Volume per atom and density for a set of crystals that contain phosphorus

This table summarises the volume per atom and density of 10 crystals that contain phosphorus. The values are not measured but were calculated with MACE-MPA-0 in MACE. Unlike the other quantities, the mean atomic mass is not calculated but derived from the chemical formula.

<table>
<tr><th>crystal</th><th>structure</th><th>volume per atom (Å³)</th><th>density (g/cm³)</th><th>mean atomic mass (u)</th></tr>
<tr><td>Ta2As3P</td><td>C2/m</td><td>17.73</td><td>9.64</td><td>103</td></tr>
<tr><td>Ru2P</td><td>antifluorite</td><td>14.31</td><td>9.02</td><td>78</td></tr>
<tr><td>Sr2LaTaP4</td><td>C2/m</td><td>24.66</td><td>5.21</td><td>77</td></tr>
<tr><td>TaNb4P5</td><td>C2/m</td><td>16.14</td><td>7.28</td><td>71</td></tr>
<tr><td>Ga3InAsP3</td><td>Amm2</td><td>22.98</td><td>4.44</td><td>61</td></tr>
<tr><td>Y2PBrCl2</td><td>Pmmm</td><td>28.57</td><td>3.48</td><td>60</td></tr>
<tr><td>AlGa4In3P8</td><td>Pm</td><td>23.01</td><td>4.05</td><td>56</td></tr>
<tr><td>AlGaAsP</td><td>R3m</td><td>22.09</td><td>3.81</td><td>51</td></tr>
<tr><td>AlB2As2P</td><td>P3m1</td><td>15.76</td><td>4.03</td><td>38</td></tr>
<tr><td>B6SbAsP4</td><td>C222</td><td>13.07</td><td>4.08</td><td>32</td></tr>
</table>

The table shows a broad tendency for the density to follow the mean atomic mass: where the mean atomic mass is higher, the density is usually higher too. Y2PBrCl2 departs from this tendency. Its mean atomic mass is higher than that of B6SbAsP4 (60 u against 32 u), yet its density is lower (3.48 g/cm³ against 4.08 g/cm³). It may appear surprising that Y2PBrCl2 is less dense than B6SbAsP4 while having heavier atoms. The explanation lies in the volume per atom, which is 28.57 Å³ for Y2PBrCl2 and 13.07 Å³ for B6SbAsP4. As density is mass over volume per atom, this difference fully accounts for the result. Ru2P and Sr2LaTaP4 have nearly the same mean atomic mass, 78 u and 77 u, yet clearly different values of density, 9.02 g/cm³ and 5.21 g/cm³. The density is highest for Ta2As3P, at 9.64 g/cm³, and lowest for Y2PBrCl2, at 3.48 g/cm³. The 3 crystals that contain tantalum have a mean density of 7.38 g/cm³, compared with 4.70 g/cm³ for the remainder.